**Calculated density and volume per atom of crystals of two elements**

For 11 crystals of two elements, density and volume per atom were computed at the LDA level using the unnamed plane-wave code and are summarized in the table. Mean atomic mass is determined by the formula and was not computed.

| crystal | density (g/cm³) | mean atomic mass (u) | volume per atom (Å³) |
|---|---|---|---|
| YbH3 (Fm-3m) | 9.6 | 44.02 | 7.58 |
| AlN (rock salt) | 4.2 | 20.49 | 8.06 |
| IrB (CsCl type) | 17.1 | 101.52 | 9.84 |
| TiO2 (Pbcn) | 4.5 | 26.62 | 9.87 |
| AlN (wurtzite) | 3.3 | 20.49 | 10.21 |
| Ti2Co (cubic Laves) | 6.3 | 51.56 | 13.49 |
| Ti3Zn (R-3m) | 5.8 | 52.25 | 14.94 |
| TiAs (P4/mmm) | 5.6 | 61.39 | 18.13 |
| KIr (CsCl type) | 9.4 | 115.66 | 20.46 |
| PtSn2 (fluorite) | 10.9 | 144.17 | 21.93 |
| LaSe (rock salt) | 6.8 | 108.94 | 26.70 |

Among the listed crystals, volume per atom is largest for LaSe (26.70 Å³) and smallest for YbH3 (7.58 Å³). Crystals with a higher mean atomic mass tend to have a larger volume per atom. For IrB and Ti2Co the trend does not hold: IrB has the higher mean atomic mass (101.52 u, 51.56 u for Ti2Co), and its volume per atom of 9.84 Å³ is smaller than the 13.49 Å³ of Ti2Co.